**The surface energy and density of states near the Fermi level of films that contain yttrium**

This table gives calculated values of the surface energy and density of states near the Fermi level for 8 films that contain yttrium, with every calculation done in Quantum ESPRESSO at the PBEsol level.

```
crystal           crystal structure    film  surface energy (J/m²)  DOS within 0.2 eV of the Fermi level (states/eV per atom)
YMgTl(10-10)                  P-62m   6.5 Å                  1.281                                                      1.113
Y2AlNi2(100)                   Immm   4.1 Å                  1.470                                                      1.048
Y2C(11-20)                     R-3m   7.1 Å                  1.367                                                      0.916
YCu(110)                  CsCl type   7.3 Å                  1.235                                                      0.865
YTaBe2Si2(11-20)              P-3m1   5.6 Å                  1.906                                                      0.594
YAuPb(110)             half-Heusler   9.5 Å                  1.191                                                      0.489
YSe(001)                  rock salt  14.2 Å                  0.504                                                      0.440
YSb(001)                  rock salt  15.3 Å                  0.642                                                      0.145
```

In most cases, the crystals with a higher density of states near the Fermi level are also the ones whose surface energy is higher, so the two properties tend to rise together. An example that breaks the trend is YMgTl(10-10), whose density of states near the Fermi level of 1.113 states/eV per atom is higher than the 0.594 states/eV per atom of YTaBe2Si2(11-20), but whose surface energy of 1.281 J/m² is lower than the 1.906 J/m² of YTaBe2Si2(11-20). Of all the crystals in the table, YTaBe2Si2(11-20) has the highest surface energy at 1.906 J/m², while YSe(001) has the lowest surface energy at 0.504 J/m².